Below are 15 crystals of space group Pm that contain tellurium with their band gap and density, each calculated with r2SCAN using VASP.

| crystal | band gap (eV) | density (g/cm³) |
|---|---|---|
| Zn3Cd3Te4SeS | 0.71 | 5.5 |
| In3Ge2BiTe8 | 0.00 | 6.6 |
| ZnCd4HgTe6 | 0.85 | 6.0 |
| Zn7HgTe8 | 1.27 | 5.9 |
| Pt2Te3Se | 0.00 | 9.4 |
| In4TeS3 | 1.37 | 5.2 |
| CdHgTeSe | 0.00 | 6.7 |
| ZnCd2Te3 | 1.25 | 5.7 |
| Sb3As5Te6 | 0.00 | 6.1 |
| Bi5Sb3Te12 | 0.72 | 6.7 |
| Bi3As5Te6 | 0.00 | 6.9 |
| Mg3ZnCd4Te5Se3 | 1.43 | 4.9 |
| ZnCd2HgTe4 | 0.75 | 6.2 |
| Cd5TeSe3S | 0.69 | 5.4 |
| HgSnTeSe | 0.00 | 7.7 |

A similar density does not mean a similar band gap. For Sb3As5Te6 and ZnCd2HgTe4 the density is 6.1 g/cm³ and 6.2 g/cm³, but the band gap is 0.00 eV and 0.75 eV. Crystals with a higher density mostly have a smaller band gap, though the trend is not strict. The trend does not hold for ZnCd4HgTe6 and Cd5TeSe3S. With 6.0 g/cm³ against 5.4 g/cm³, ZnCd4HgTe6 has the higher density, and still its band gap, at 0.85 eV, is larger than that of Cd5TeSe3S, at 0.69 eV.

Calculations of this kind do not show whether all of these crystals can be made. Some of them exist only on paper.